The table below gives the band gap and electron affinity for 9 films with (110) faces. All numbers come from rSCAN calculations run in VASP 6.6.1. The crystal structures had been relaxed with r2SCAN before these calculations.

```json
[
  {"crystal": "KCl(110)", "crystal structure": "rock salt", "film": "11.0 Å", "band gap (eV)": 5.05, "electron affinity (eV)": 1.047},
  {"crystal": "MgSe(110)", "crystal structure": "zinc blende", "film": "10.5 Å", "band gap (eV)": 3.24, "electron affinity (eV)": 3.193},
  {"crystal": "BeSe(110)", "crystal structure": "zinc blende", "film": "14.6 Å", "band gap (eV)": 2.85, "electron affinity (eV)": 3.408},
  {"crystal": "LaSO(110)", "crystal structure": "Cmce", "film": "13.4 Å", "band gap (eV)": 2.07, "electron affinity (eV)": 1.702},
  {"crystal": "Rb2NaCoF6(110)", "crystal structure": "Fm-3m", "film": "6.1 Å", "band gap (eV)": 0.97, "electron affinity (eV)": 5.353},
  {"crystal": "Si(110)", "crystal structure": "Ia-3", "film": "9.3 Å, H-capped", "band gap (eV)": 0.76, "electron affinity (eV)": 3.962},
  {"crystal": "InSb(110)", "crystal structure": "zinc blende", "film": "13.8 Å", "band gap (eV)": 0.75, "electron affinity (eV)": 4.034},
  {"crystal": "CdO(110)", "crystal structure": "zinc blende", "film": "9.0 Å", "band gap (eV)": 0.74, "electron affinity (eV)": 5.135},
  {"crystal": "GaSb(110)", "crystal structure": "zinc blende", "film": "13.0 Å", "band gap (eV)": 0.62, "electron affinity (eV)": 4.109}
]
```

The largest band gap in the table belongs to KCl(110) (5.05 eV). The smallest band gap belongs to GaSb(110) (0.62 eV). Most crystals with a larger electron affinity show a smaller band gap. This does not have to hold for every pair. One exception can be seen when Rb2NaCoF6(110) is compared with InSb(110). Rb2NaCoF6(110) has the larger electron affinity, 5.353 eV against 4.034 eV. But its band gap is larger, 0.97 eV against 0.75 eV.